# Table: net spin moments per atom, crystals of four elements

Table of net spin moments per atom, calculated with r2SCAN in VASP, covering 13 crystals of four elements. Before these runs the structures were relaxed with a different method, PBE. The column of mean atomic mass was worked out from the formulae, not calculated.

```json
[
  {"crystal": "Li3V2SbO6", "structure": "C2/m", "net moment per atom (μB)": 0.33, "mean atomic mass (u)": 28.37},
  {"crystal": "TiNbV2O8", "structure": "C2/m", "net moment per atom (μB)": 0.25, "mean atomic mass (u)": 30.89},
  {"crystal": "Ti2MnCdO6", "structure": "R3", "net moment per atom (μB)": 0.50, "mean atomic mass (u)": 35.91},
  {"crystal": "Y2MnCoO6", "structure": "P-6m2", "net moment per atom (μB)": 0.70, "mean atomic mass (u)": 38.77},
  {"crystal": "ZrTiCrN3", "structure": "Imm2", "net moment per atom (μB)": 0.38, "mean atomic mass (u)": 38.85},
  {"crystal": "Li2NbOsO6", "structure": "R3", "net moment per atom (μB)": 0.30, "mean atomic mass (u)": 39.30},
  {"crystal": "La3TiAl2O9", "structure": "P4/mmm", "net moment per atom (μB)": 0.06, "mean atomic mass (u)": 44.17},
  {"crystal": "ZrFe2PbO6", "structure": "R3", "net moment per atom (μB)": 0.00, "mean atomic mass (u)": 50.61},
  {"crystal": "Cd2Co3Ni3C2", "structure": "P4mm", "net moment per atom (μB)": 0.44, "mean atomic mass (u)": 60.17},
  {"crystal": "Cs4VBiCl12", "structure": "P-3m1", "net moment per atom (μB)": 0.02, "mean atomic mass (u)": 67.61},
  {"crystal": "MnFe2Ni8Pt", "structure": "P4mm", "net moment per atom (μB)": 1.35, "mean atomic mass (u)": 69.27},
  {"crystal": "NiPt2RuSi4", "structure": "Pm", "net moment per atom (μB)": 0.05, "mean atomic mass (u)": 82.78},
  {"crystal": "Fe3CoAg4Pt4", "structure": "Pmm2", "net moment per atom (μB)": 1.12, "mean atomic mass (u)": 119.86}
]
```

Of all entries, MnFe2Ni8Pt shows the largest net spin moment per atom (1.35 μB) and ZrFe2PbO6 the smallest (0.00 μB). Sorting by mean atomic mass does not put the net spin moment per atom in any recognisable order.